Collected here are the volume per atom and formation energy of 11 crystals of space group Immm, as obtained from PBEsol calculations in Quantum ESPRESSO.

<table>
<tr><th>crystal</th><th>volume per atom (Å³)</th><th>formation energy (eV/atom)</th></tr>
<tr><td>Co2Cu3</td><td>10.97</td><td>0.1729</td></tr>
<tr><td>Co2NiCu2</td><td>10.71</td><td>0.0957</td></tr>
<tr><td>Ge2PbTe3</td><td>28.25</td><td>−0.1518</td></tr>
<tr><td>V2NiSi6</td><td>14.00</td><td>−0.2967</td></tr>
<tr><td>TiTaSi2</td><td>14.81</td><td>−0.4781</td></tr>
<tr><td>TiNbSi2</td><td>14.84</td><td>−0.5363</td></tr>
<tr><td>IrW3O8</td><td>11.06</td><td>−1.6617</td></tr>
<tr><td>TaNbRu2O8</td><td>11.05</td><td>−1.9277</td></tr>
<tr><td>Ba5Se4S</td><td>34.58</td><td>−2.0699</td></tr>
<tr><td>La2ScS3</td><td>22.03</td><td>−2.0971</td></tr>
<tr><td>HfSi2SnO8</td><td>10.05</td><td>−2.5843</td></tr>
</table>

As far as this table shows, the formation energy cannot be told from the volume per atom. The 3 crystals that contain oxygen have a mean formation energy of −2.0579 eV/atom, the others one of −0.6702 eV/atom. Co2Cu3 and TaNbRu2O8 have nearly the same volume per atom, 10.97 Å³ and 11.05 Å³, but clearly different formation energy, 0.1729 eV/atom and −1.9277 eV/atom.